# Surface energy and mean nearest-neighbour distance in a set of films that contain zirconium

Below are the surface energy and mean nearest-neighbour distance of 19 films that contain zirconium. They were calculated with PBEsol. The program was VASP.

| crystal | crystal structure | film | surface energy (J/m²) | mean nearest-neighbour distance (Å) |
|---|---|---|---|---|
| SrZrO3(001) | Pnma | 8.6 Å | 1.2 | 2.114 |
| ZrSiS(100) | P4/nmm | 7.0 Å | 1.7 | 2.510 |
| ZrHfSe4(11-20) | R-3m | 4.9 Å | 0.0 | 2.613 |
| ZrNbC2(11-20) | R-3m | 8.0 Å | 3.4 | 2.165 |
| ZrRuN2(11-20) | R-3m | 6.6 Å | 2.9 | 2.099 |
| ZrTiCN(110) | P4/mmm | 6.7 Å | 1.4 | 2.146 |
| ZrO2(010) | Pnma | 4.0 Å | 0.6 | 1.958 |
| ZrOs2(10-10) | P6_3/mmc | 13.4 Å | 3.0 | 2.645 |
| ZrMoN2(11-20) | P-6m2 | 4.5 Å | 1.9 | 2.039 |
| ZrSnS4(110) | Imma | 7.7 Å | 0.4 | 2.442 |
| ZrVN2(10-10) | R-3m | 4.5 Å | 2.5 | 1.973 |
| ZrHfZn(110) | I4mm | 4.5 Å | 1.8 | 2.820 |
| ZrSi2(001) | Cmcm | 9.1 Å | 1.7 | 2.525 |
| ZrHf3CN(010) | Amm2 | 3.8 Å | 2.3 | 2.198 |
| Zr2HfS6(11-20) | P-3m1 | 9.4 Å | 0.1 | 2.484 |
| ZrC(001) | rock salt | 18.7 Å | 1.8 | 2.298 |
| ZrVNi4(100) | C2/m | 3.9 Å | 2.5 | 2.466 |
| ZrSiC2(11-20) | P3m1 | 5.0 Å | 1.8 | 1.948 |
| ZrRuP(010) | Pnma | 7.7 Å | 2.6 | 2.462 |

No clear link between the mean nearest-neighbour distance and the surface energy appears in this table. No crystal in the table has a surface energy above that of ZrNbC2(11-20), which is 3.4 J/m². None has a surface energy below that of ZrHfSe4(11-20), which is 0.0 J/m².